## Comparison of formation energy, maximum zone-centre phonon frequency without LO shift and volume per atom across crystals of three elements

Below are the formation energy, maximum zone-centre phonon frequency without LO shift and volume per atom of 9 crystals of three elements. Every value was computed with PET-OMAD-S using UPET 0.3.1.

```
crystal   structure  formation energy (eV/atom)  max. phonon at Γ, no LO shift (cm⁻¹)  volume per atom (Å³)
HfNb5N6        Cmmm                     -1.3188                                 623.2                 10.69
CaZn2N2       P-3m1                     -0.5061                                 463.2                 12.06
GaB2P3         P3m1                     -0.2160                                 745.7                 14.08
HfInCu2     Heusler                     -0.2033                                 171.4                 15.76
TiTaGe2        Pmm2                     -0.3699                                 320.2                 15.97
Ta2AlW     P4_2/mmc                     -0.1080                                 317.1                 16.37
CdSe2C2          Pc                      0.8449                                 996.3                 16.79
In3Au2Sb        R3m                     -0.1736                                 128.9                 23.94
Hg8Te7Se       Pmm2                     -0.1393                                 153.0                 33.89
```

There is a general tendency here: where the volume per atom is larger, the formation energy is usually higher as well. This does not hold for In3Au2Sb and Ta2AlW. The volume per atom of In3Au2Sb is larger (23.94 Å³ against 16.37 Å³), but its formation energy of -0.1736 eV/atom is lower than the -0.1080 eV/atom of Ta2AlW. Another counter-example: although Hg8Te7Se has a larger volume per atom than CdSe2C2 (33.89 Å³ and 16.79 Å³ respectively), its formation energy is lower, at -0.1393 eV/atom compared with 0.8449 eV/atom.